## Calculated change in volume per atom and distance to the site's neighbours across point defects in crystals that contain bismuth

Using r2SCAN+D3(BJ) in the unnamed plane-wave code, we calculated the change in volume per atom and distance to the site's neighbours of 13 point defects in crystals that contain bismuth, and the results are listed below.

\begin{tabular}{lrrrr}
\hline
crystal & crystal structure & defect & change in volume (\%) & mean distance to neighbours (Å) \\
\hline
Bi2Te2S & R-3m & 25\% Si & -2.656 & 2.95 \\
BiSb3Te5Se & R3m & P-doped, cell of 40 atoms & -1.640 & 2.67 \\
Bi3SbTe6 & R3m & 16.7\% Sn & -1.578 & 3.09 \\
InBi3Se6 & Cm & Ge-doped, cell of 30 atoms & -1.483 & 2.85 \\
Bi2Se3 & R-3m & Ca-doped, cell of 35 atoms & -1.083 & 2.95 \\
Bi3Te2S & P-3m1 & P-doped, cell of 36 atoms & -0.690 & 2.75 \\
GaBiTeO6 & P312 & Zn-doped, cell of 54 atoms & -0.307 & 2.06 \\
Bi2S2O & P4/nmm & 5\% Sb & -0.297 & 2.16 \\
Ag2BiO3 & Pc & Pd-doped, cell of 24 atoms & -0.076 & 2.02 \\
Hg3Bi2S2Cl8 & C2/m & 16.7\% Pb & -0.049 & 2.83 \\
BiS2 & C2/m & I-doped, cell of 36 atoms & 2.762 & 2.88 \\
Bi2SeO2 & I4/mmm & I-doped, cell of 25 atoms & 3.241 & 3.60 \\
Ti4Bi2O11 & C2/m & P-doped, cell of 34 atoms & 4.941 & 2.20 \\
\hline
\end{tabular}

No clear pattern connects distance to the site's neighbours with change in volume per atom across the table. A mean change in volume per atom of −1.374 % applies to the 5 crystals that contain tellurium, against 0.994 % for all other entries.